**Crystals of space group R3m that contain phosphorus: band gaps**

The band gaps shown below were not measured but calculated, with r2SCAN+D3(BJ) in VASP, for 9 crystals of space group R3m that contain phosphorus. The geometry of each crystal was taken from a previous relaxation, which used r2SCAN as its method. One column needs no calculation at all: the mean atomic mass comes straight from the formula of each crystal.

```
crystal,mean atomic mass (u),band gap (eV)
In2SbP,96,0.00
In5As4P,90,0.22
AlInSbP,74,0.51
Ga2SbP,73,0.00
Ga5As4P,68,1.13
InSiP,58,1.13
Al2SbP,52,0.82
B2SbP,44,0.52
AlSiP,29,1.39
```

There is a clear inverse trend between the mean atomic mass and the band gap. On the whole, the crystals with a higher mean atomic mass show a smaller band gap. The comparison of Ga5As4P with B2SbP goes against the trend. Although Ga5As4P has the higher mean atomic mass of the two, 68 u rather than 44 u, its band gap is larger: 1.13 eV against 0.52 eV. Among the crystals listed, 5 contain antimony. Their band gap averages 0.37 eV, compared with 0.97 eV for the others.